### Table of birefringence, effective electron mass and effective hole mass for crystals that contain oxygen

I calculated the birefringence, effective electron mass and effective hole mass of 13 crystals that contain oxygen with PBE, using VASP, and put the results in the table below.

```
crystal,"birefringence, extraordinary less ordinary index",electron mass (mₑ),hole mass (mₑ)
SrTi2SnO6 (P4mm),-0.212,0.905,0.689
Li2MgC2O6 (R-3),-0.170,1.576,4.697
SrSnB2O6 (R-3),-0.150,0.662,2.791
ScTaO4 (I4_1/a),-0.120,1.686,1.770
LuYV2O8 (I-4),-0.115,2.475,2.193
HfTiPb2O6 (R3m),-0.088,1.357,0.670
ScTaO4 (I-4m2),-0.086,0.501,1.880
Mg2ZnO3 (P-3m1),-0.018,0.299,1.076
BaSrTi2O6 (Fm-3m),0.000,0.582,1.142
Li8S3O (Pm-3m),0.000,0.465,0.790
MgAlGaO4 (R3m),0.005,0.301,0.974
Mg2GeO4 (P-3m1),0.072,0.371,4.615
NaCNO (R3m),0.258,0.658,2.636
```

The effective electron mass and the birefringence run against each other fairly well: a larger effective electron mass mostly means a lower birefringence, with some exceptions. One case that doesn't fit is NaCNO compared with Mg2ZnO3. The effective electron mass of NaCNO is 0.658 mₑ and that of Mg2ZnO3 is 0.299 mₑ, but the birefringence of NaCNO (0.258) is higher than the -0.018 of Mg2ZnO3. The birefringence ranges from -0.212 for SrTi2SnO6 up to 0.258 for NaCNO. SrSnB2O6 and NaCNO have nearly the same effective electron mass (0.662 mₑ and 0.658 mₑ), but their birefringence differs clearly: -0.150 against 0.258.